# Computed band gaps: crystals that contain oxygen

For 8 crystals that contain oxygen, band gaps were calculated with HSEsol in VASP and are tabulated below. The geometries come from an earlier PBE relaxation. The mean atomic mass is taken from the formula rather than computed.

| crystal | mean atomic mass (u) | band gap (eV) |
|---|---|---|
| Sr2MnPtO6 (P4/mmm) | 52.1 | 0.000 |
| CuAuO (Cmme) | 92.2 | 1.270 |
| Hf2N2O (Cc) | 80.2 | 3.483 |
| Ca3ZnO4 (P-43m) | 31.2 | 3.815 |
| ZrSiO4 (P2) | 30.6 | 6.456 |
| Rb3CuO2 (R-3c) | 58.7 | 2.906 |
| Mg2GeSnO6 (R3) | 33.6 | 3.883 |
| HfSn3O8 (P2) | 55.2 | 3.538 |

With 6.456 eV, ZrSiO4 tops the table in band gap. At the bottom is Sr2MnPtO6, with 0.000 eV. Broadly, a crystal with a higher mean atomic mass has a smaller band gap.

This does not hold for Hf2N2O and Sr2MnPtO6. Although Hf2N2O has the higher mean atomic mass (80.2 u against 52.1 u), its band gap of 3.483 eV is larger than the 0.000 eV of Sr2MnPtO6. The mean atomic mass of Ca3ZnO4 (31.2 u) is close to that of ZrSiO4 (30.6 u), while the band gaps differ clearly (3.815 eV and 6.456 eV).